This table holds calculated density, formation energy and volume per atom for 16 crystals of space group P-3m1. I ran the calculations in UPET at the PET-OMAD-S level. I did not calculate the mean atomic mass. It follows directly from the formula of each crystal.

```
crystal      density (g/cm³)  mean atomic mass (u)  formation energy (eV/atom)  volume per atom (Å³)
Cs2InCuCl6             3.953                 65.69                     -1.4037                  27.6
Sc3RhRu2               7.654                 73.32                     -0.6985                  15.9
La3ZnAg2               7.369                116.31                     -0.3419                  26.2
SrCd2Sb2               6.248                111.19                     -0.5073                  29.6
Ti2TaC3                8.456                 52.12                     -0.9043                  10.2
Y4AlGaN6               5.970                 44.70                     -1.3849                  12.4
CaMg2SbAs              3.750                 57.07                     -0.8210                  25.3
Ge3Te2S                5.986                 84.19                     -0.1282                  23.4
InCu2                  8.793                 80.64                      0.2102                  15.2
Al3Cu2                 4.768                 41.61                     -0.1661                  14.5
AgPtBi2               12.562                180.23                     -0.1411                  23.8
Sc3C2Cl                3.701                 32.39                     -1.0721                  14.5
ZrTi2N3                6.265                 38.16                     -1.9280                  10.1
Hg3SeS2                9.794                124.14                     -0.0867                  21.0
Cs3SrPb2Cl9            3.785                 81.32                     -1.7974                  35.7
YAl5N6                 4.604                 25.65                     -1.3149                   9.3
```

The volume per atom of Cs3SrPb2Cl9, 35.7 Å³, is the largest in the table, and that of YAl5N6, 9.3 Å³, is the smallest. Crystals with a higher mean atomic mass mostly have a larger volume per atom as well. The tendency does not hold for AgPtBi2 and Cs3SrPb2Cl9. The mean atomic mass of AgPtBi2 is higher (180.23 u against 81.32 u), but its volume per atom (23.8 Å³) is smaller than that of Cs3SrPb2Cl9 (35.7 Å³).